Using SIESTA with AM05, work function and density of states near the Fermi level were calculated for 7 films that contain copper. The table gives the results. Before these calculations, all structures had been relaxed using r2SCAN.

| crystal | crystal structure | film | work function (eV) | DOS within 0.2 eV of the Fermi level (states/eV per atom) |
|---|---|---|---|---|
| Cu2Ag3(101) | P4/nmm | 5.6 Å | 4.3 | 0.281 |
| Al3CuPt(11-20) | P3m1 | 8.4 Å | 4.5 | 0.284 |
| Mg2Cu3Si(10-10) | P6_3/mmc | 12.9 Å | 3.5 | 0.287 |
| Cu5Pt(100) | C2/m | 15.7 Å | 4.4 | 0.337 |
| In4CuAg(100) | I422 | 6.8 Å | 3.9 | 0.442 |
| Al3CuRu2(101) | P4/mmm | 11.4 Å | 3.7 | 0.449 |
| ScCu2N2Cl(11-20) | P-6m2 | 6.3 Å | 4.4 | 0.740 |

Between Cu2Ag3(101) (0.281 states/eV per atom) and ScCu2N2Cl(11-20) (0.740 states/eV per atom) lies the whole spread of density of states near the Fermi level in this table. Plotted against each other, density of states near the Fermi level and work function show no clear pattern for these crystals. With densities of states near the Fermi level of 0.284 states/eV per atom and 0.287 states/eV per atom, Al3CuPt(11-20) and Mg2Cu3Si(10-10) are close, but their work functions of 4.5 eV and 3.5 eV are not.